**Calculated volume per atom and net spin moment per atom of crystals of three elements**

The table below lists the volume per atom and net spin moment per atom of 10 crystals of three elements, calculated with PBE+U in VASP. The column for mean atomic mass requires no calculation of the kind described above. It is determined by the formula.

| crystal | structure | mean atomic mass (u) | volume per atom (Å³) | net moment per atom (μB) |
|---|---|---|---|---|
| RbV4O9 | Ama2 | 30.9 | 17.10 | 0.214 |
| GdMn4B4 | P4_2/nmc | 46.7 | 10.38 | 0.203 |
| Cr3Ni2O8 | Cmc2_1 | 30.9 | 10.66 | 0.154 |
| Li5FeF8 | Cmmm | 17.3 | 10.43 | 0.357 |
| Na2CoF4 | P2_1/c | 25.8 | 15.48 | 0.429 |
| CoHgF4 | Pbcn | 55.9 | 14.23 | 0.000 |
| ScMnO3 | P6_3cm | 29.6 | 11.40 | 0.000 |
| CoNi2O4 | spinel | 34.3 | 10.09 | 0.143 |
| GdAl12Pb16 | I-43m | 130.9 | 26.38 | 0.261 |
| Ca4Mn6O13 | Fmm2 | 30.3 | 14.69 | 0.000 |

The table does not suggest any clear connection between the net spin moment per atom and the mean atomic mass. The mean net spin moment per atom is 0.068 μB among the 3 crystals that contain manganese and 0.223 μB among those that do not.